## Computed values of formation energy and mean nearest-neighbour distance for crystals of space group R3m

The table below lists the formation energy and mean nearest-neighbour distance of 14 crystals of space group R3m, calculated with PBE in Quantum ESPRESSO 7.5. The column for mean atomic mass requires no calculation of the kind described above. It is determined by the formula.

| crystal | formation energy (eV/atom) | mean nearest-neighbour distance (Å) | mean atomic mass (u) |
|---|---|---|---|
| SiGePbC | 0.5826 | 2.133 | 80 |
| GaIn4Sb3P2 | −0.1375 | 2.652 | 96 |
| SiC | −0.2719 | 1.894 | 20 |
| Ti7NbC4 | −0.6860 | 2.108 | 40 |
| CuBS2 | −0.1175 | 1.978 | 35 |
| TiAlN2 | −1.2617 | 1.936 | 26 |
| V3RuO6 | −1.6732 | 1.758 | 35 |
| Hg4Te3Se | −0.1502 | 2.819 | 158 |
| Cd5Te3Se2 | −0.5012 | 2.769 | 110 |
| MgCdSe2 | −0.9310 | 2.626 | 74 |
| Zn2BeHg2Te5 | −0.2562 | 2.670 | 118 |
| Cd5SeS4 | −0.6334 | 2.579 | 77 |
| Al2Cu2Ag | −0.0592 | 2.624 | 58 |
| MgAlGaS4 | −0.9114 | 2.356 | 36 |

- There is a general tendency for the mean atomic mass to be higher in crystals whose mean nearest-neighbour distance is larger.
- Comparing Al2Cu2Ag with SiGePbC gives a counterexample. The mean nearest-neighbour distance is larger for Al2Cu2Ag (2.624 Å against 2.133 Å), while the mean atomic mass is lower (58 u against 80 u).
- Hg4Te3Se shows the largest mean nearest-neighbour distance, 2.819 Å, whereas V3RuO6 shows the smallest, 1.758 Å.